Calculated formation energy, mean nearest-neighbour distance and density of crystals that contain arsenic

Here we consider 9 crystals that contain arsenic and report their formation energy, mean nearest-neighbour distance and density, which were calculated at the PBE level with VASP 6.6.1.

```
crystal       structure  formation energy (eV/atom)  mean nearest-neighbour distance (Å)  density (g/cm³)
KYPt2As2           Pmm2                      -0.743                                 2.69              8.2
Co2Ni2As3P         Pmm2                      -0.306                                 2.36              7.4
AsSe          rock salt                       0.115                                 2.80              5.8
CdAs        zinc blende                       0.193                                 2.66              5.4
In4SbAs2P            Cm                      -0.184                                 2.65              5.2
Ga4InAs5            R3m                      -0.307                                 2.50              5.1
AgAsSe2            P3m1                      -0.064                                 2.52              5.1
GaAlAs2           F-43m                      -0.415                                 2.48              4.3
Al2GaBAs4            Cm                      -0.057                                 2.31              4.2
```

Among these crystals, CdAs has the highest formation energy, at 0.193 eV/atom, while KYPt2As2 has the lowest, at -0.743 eV/atom. The mean nearest-neighbour distance does not follow the formation energy in any recognizable way across these crystals.